This table covers 12 crystals of space group P3m1 that contain oxygen. Its columns give the elastic constant C12 and elastic constant C44, computed with r2SCAN using the unnamed plane-wave code.

```json
[
  {"crystal": "Rb2KNb3O9", "C12 (GPa)": 72, "C44 (GPa)": 27},
  {"crystal": "Rb2KTaNb2O9", "C12 (GPa)": 81, "C44 (GPa)": 26},
  {"crystal": "MgCd3O4", "C12 (GPa)": 89, "C44 (GPa)": 18},
  {"crystal": "Rb2KTa2NbO9", "C12 (GPa)": 92, "C44 (GPa)": 29},
  {"crystal": "Mg2ZnCdO4", "C12 (GPa)": 95, "C44 (GPa)": 32},
  {"crystal": "MgZnHgO3", "C12 (GPa)": 96, "C44 (GPa)": 14},
  {"crystal": "Rb2KTa3O9", "C12 (GPa)": 104, "C44 (GPa)": 35},
  {"crystal": "MgBe3O4", "C12 (GPa)": 110, "C44 (GPa)": 51},
  {"crystal": "MgZnO2", "C12 (GPa)": 116, "C44 (GPa)": 47},
  {"crystal": "MgZn3O4", "C12 (GPa)": 122, "C44 (GPa)": 42},
  {"crystal": "SrCeO3", "C12 (GPa)": 133, "C44 (GPa)": 59},
  {"crystal": "LaScO3", "C12 (GPa)": 155, "C44 (GPa)": 63}
]
```

Now compare the elastic constant C44 with the elastic constant C12. Crystals whose elastic constant C44 is higher mostly have a higher elastic constant C12 too. This is a tendency, not a strict rule. Rb2KNb3O9 and MgZnHgO3 break the pattern. The elastic constant C44 of Rb2KNb3O9 is higher: 27 GPa against 14 GPa. But its elastic constant C12 is lower: 72 GPa against 96 GPa. One more exception involves MgBe3O4 and MgZn3O4. On elastic constant C44, MgBe3O4 is ahead with the higher value: 51 GPa against 42 GPa. On elastic constant C12, though, MgBe3O4 comes out lower: 110 GPa against 122 GPa. In the table, LaScO3 has the highest elastic constant C12. That value is 155 GPa. At the other end sits Rb2KNb3O9, with 72 GPa. 3 of the crystals contain niobium. Their average elastic constant C12 comes to 82 GPa. The other crystals average 113 GPa.